Screening of crystals that contain niobium: net spin moment per atom and volume per atom

The 9 crystals that contain niobium considered here were each calculated with PBE, using VASP 6.6.1, and their net spin moment per atom and volume per atom are collected in the table.

```
crystal     structure  net moment per atom (μB)  volume per atom (Å³)
Nb4CoSi        P4/mcc                       0.0                  16.2
Nb2MnRu5C2     P4/mbm                       0.0                  12.8
NbAlFe             Cm                       0.0                  14.5
NbCrAl           Amm2                       0.0                  14.9
HfNbRu2O8        C2/m                       0.2                  11.6
TiNbV2O8         Cmmm                       0.2                  10.8
NbMoO4         P2_1/c                       0.5                  10.9
NbCrO4         I4_1md                       0.5                  11.1
Nb2Co9Mo       P6_3mc                       0.9                  12.3
```

The largest volume per atom in the table belongs to Nb4CoSi, with 16.2 Å³. At the other end of the range lies TiNbV2O8, with 10.8 Å³. An inverse relation between volume per atom and net spin moment per atom is apparent. Crystals whose volume per atom is larger generally have a smaller net spin moment per atom, though not in every case. One departure from the trend concerns Nb2Co9Mo and TiNbV2O8. With 12.3 Å³ against 10.8 Å³, Nb2Co9Mo has the larger volume per atom, but its net spin moment per atom (0.9 μB) is larger than that of TiNbV2O8 (0.2 μB). The mean volume per atom is 11.1 Å³ for the 4 entries that contain oxygen and 14.1 Å³ for all other entries.

It should be kept in mind that such calculations do not show whether every one of these crystals can be synthesised. Some are known only on paper.